Mean nearest-neighbour distance and surface energy of films with (110) faces that contain selenium

The table lists mean nearest-neighbour distance and surface energy for 13 films with (110) faces that contain selenium. All values were calculated with PET-OMAD-S in UPET 0.3.1.

| crystal | crystal structure | film | mean nearest-neighbour distance (Å) | surface energy (J/m²) |
|---|---|---|---|---|
| Rb2Se3(110) | Cmc2_1 | 6.2 Å | 2.7672 | 0.167 |
| Pb2SeS(110) | P4/mmm | 6.0 Å | 2.7285 | 0.173 |
| Sb4Te3Se3(110) | P-1 | 7.0 Å | 2.7011 | 0.223 |
| SnSe(110) | rock salt | 4.2 Å | 2.7468 | 0.233 |
| Cd3TeSe2(110) | Cmc2_1 | 4.3 Å | 2.5989 | 0.245 |
| Pb3SeS2(110) | I4/mmm | 9.1 Å | 2.8911 | 0.290 |
| SnSeS(110) | Imma | 5.3 Å | 2.5193 | 0.322 |
| AlAgSe2(110) | I-42d | 4.2 Å | 2.3989 | 0.338 |
| GaCuSe2(110) | I-42d | 4.0 Å | 2.3352 | 0.352 |
| ZnSe(110) | zinc blende | 6.0 Å | 2.3926 | 0.426 |
| MgSe(110) | zinc blende | 16.8 Å | 2.5399 | 0.478 |
| Pb3TeSe2(110) | P2/m | 3.8 Å | 2.8182 | 0.483 |
| LaSe(110) | rock salt | 12.8 Å | 2.9743 | 0.700 |

Of all the crystals here, LaSe(110) has the highest surface energy. Its value is 0.700 J/m². The lowest surface energy is that of Rb2Se3(110), 0.167 J/m². Knowing the mean nearest-neighbour distance of a crystal here does not help predict its surface energy.